Table of crystals that contain selenium with density, effective electron mass and band gap

The table lists density, effective electron mass and band gap for 16 crystals that contain selenium. We compute all values with r2SCAN in VASP 6.6.1.

\begin{tabular}{lrrrr}
\hline
crystal & structure & density (g/cm³) & electron mass (mₑ) & band gap (eV) \\
\hline
Hf2Sn2TeSe4S3 & P1 & 4.82 & 0.6 & 1.09 \\
Zn2Hg2SeS3 & R3m & 6.23 & 0.1 & 0.57 \\
Pb2SeS & Pmn2\_1 & 7.73 & 0.2 & 0.69 \\
Na3CaYSe4 & P-43m & 3.09 & 0.5 & 3.09 \\
Mg5SeS4 & Cm & 2.35 & 0.3 & 3.66 \\
Ca3SnSe4 & Pmmm & 4.30 & 0.2 & 1.37 \\
Zn5Se2S3 & Cm & 4.65 & 0.2 & 2.26 \\
MgPbSe2 & P6\_3mc & 5.05 & 0.8 & 1.53 \\
Cd3HgTe3Se & Cm & 6.15 & 0.1 & 0.44 \\
Cd6Te3Se2S & P3m1 & 5.50 & 0.1 & 0.52 \\
Cu2Se & Pn-3m & 4.92 & 0.4 & 1.91 \\
AlCdSbSe & R3m & 4.86 & 0.1 & 0.88 \\
Zn3Se2S & I-4m2 & 4.94 & 0.1 & 2.07 \\
Cd6Te3SeS2 & Cm & 5.42 & 0.1 & 0.94 \\
Zn2CdSe3 & P3m1 & 5.38 & 0.1 & 1.31 \\
CaMgInAgSe4 & I-4 & 4.28 & 0.2 & 1.72 \\
\hline
\end{tabular}

Mg5SeS4 has the largest band gap in the table, at 3.66 eV, and Cd3HgTe3Se the smallest, at 0.44 eV. We see a general tendency for a larger band gap to go with a lower density. Compare Zn3Se2S with Ca3SnSe4: the band gap of Zn3Se2S is larger (2.07 eV against 1.37 eV), and still its density is higher, at 4.94 g/cm³ against 4.30 g/cm³. The comparison of MgPbSe2 with Hf2Sn2TeSe4S3 yields a further exception. Here MgPbSe2 shows the larger band gap, 1.53 eV against 1.09 eV for Hf2Sn2TeSe4S3, and still its density is higher, namely 5.05 g/cm³ rather than 4.82 g/cm³. The 4 crystals that contain tellurium have a mean band gap of 0.75 eV. The others average 1.75 eV.